Volume per atom, density and band gap for a set of crystals with the antifluorite structure

The volume per atom, density and band gap of 7 crystals with the antifluorite structure were computed with VASP, using rSCAN, and are shown in the following table.

| crystal | volume per atom (Å³) | density (g/cm³) | band gap (eV) |
|---|---|---|---|
| In2Au | 23.9 | 9.9 | 0.0 |
| Al2Ru | 16.5 | 5.2 | 0.0 |
| Al2Cu | 15.7 | 4.2 | 0.0 |
| Mg2Ge | 21.5 | 3.1 | 0.4 |
| Na2Se | 26.0 | 2.7 | 2.6 |
| Mg2Si | 21.1 | 2.0 | 0.4 |
| Na2S | 22.8 | 1.9 | 3.1 |

Crystals with a larger band gap mostly have a lower density. The tendency does not hold for Na2Se and Mg2Si. With 2.6 eV against 0.4 eV, Na2Se has the larger band gap, but with 2.7 g/cm³ against 2.0 g/cm³, its density is higher. The density ranges from 1.9 g/cm³ for Na2S to 9.9 g/cm³ for In2Au.